# Crystals of space group Cc: band gap, maximum zone-centre phonon frequency without LO shift and density

This table holds band gap, maximum zone-centre phonon frequency without LO shift and density for 12 crystals of space group Cc. The calculations used PBE as implemented in the unnamed code.

```
crystal	band gap (eV)	max. phonon at Γ, no LO shift (cm⁻¹)	density (g/cm³)
Cs3La3Si2Br4	0.696	287.3	3.93
ZrTiN2O	1.665	796.1	5.16
SbPO5	1.448	1288.3	3.15
Ga2S3	1.674	383.5	3.42
In2S3	1.018	340.1	3.86
Al2S3	2.808	489.8	2.22
Si2PbN4	0.739	974.7	6.26
W2CO	0.000	741.6	15.31
AsPO5	2.850	1307.0	2.90
BaSrIn2O5	1.033	617.3	5.88
Li2VO3	0.000	595.7	3.68
GaCuSiO4	0.737	952.5	4.52
```

The highest maximum zone-centre phonon frequency without LO shift is found for AsPO5 (1307.0 cm⁻¹), the lowest maximum zone-centre phonon frequency without LO shift for Cs3La3Si2Br4 (287.3 cm⁻¹). Knowing the band gap of a crystal here does not tell much about its maximum zone-centre phonon frequency without LO shift. Of the crystals, 3 contain sulfur. Their mean maximum zone-centre phonon frequency without LO shift is 404.5 cm⁻¹, against 840.1 cm⁻¹ for the others. Replacing one element by the next in its group lowers the maximum zone-centre phonon frequency without LO shift each time (Al2S3 489.8 cm⁻¹, Ga2S3 383.5 cm⁻¹, In2S3 340.1 cm⁻¹). Band gaps from PBE are usually smaller than measured ones. PBE usually gives volumes slightly larger than measured, so densities come out slightly too low.